This table lists 11 films that contain tantalum with their work function and density of states near the Fermi level. All values were calculated with r2SCAN+SOC in the unnamed plane-wave code. These calculations start from structures that had already been relaxed with r2SCAN.

| crystal | crystal structure | film | work function (eV) | DOS within 0.2 eV of the Fermi level (states/eV per atom) |
|---|---|---|---|---|
| TaSi2(11-20) | P6_222 | 8.7 Å | 4.189 | 0.29 |
| TaNbC2(11-20) | R-3m | 7.9 Å | 3.847 | 0.41 |
| TaAl5Rh4(110) | P4/mmm | 8.3 Å | 4.674 | 0.46 |
| Ta2AlC(10-10) | P6_3/mmc | 8.0 Å | 4.286 | 0.49 |
| Ta2N(10-11) | P-31m | 6.7 Å | 3.654 | 0.62 |
| Ta5W4Mo(101) | P4/mmm | 12.6 Å | 4.014 | 0.68 |
| Zr2TaGe2(100) | P4/mbm | 10.4 Å | 3.792 | 0.74 |
| Ta8Pt(100) | I4/mmm | 14.4 Å | 3.953 | 0.89 |
| Ta4WMo5(110) | P4/mmm | 4.5 Å | 4.577 | 1.20 |
| Ta6Nb(10-11) | R-3 | 8.2 Å | 3.985 | 1.22 |
| TaNb4Mo5(110) | P4/mmm | 4.5 Å | 4.444 | 1.31 |

Between density of states near the Fermi level and work function there is no evident trend across the listed crystals. A mean work function of 4.345 eV is found for the 3 crystals that contain molybdenum, and one of 4.048 eV for all others. At the top end of the work function range stands TaAl5Rh4(110) with 4.674 eV. The bottom end is Ta2N(10-11) with 3.654 eV.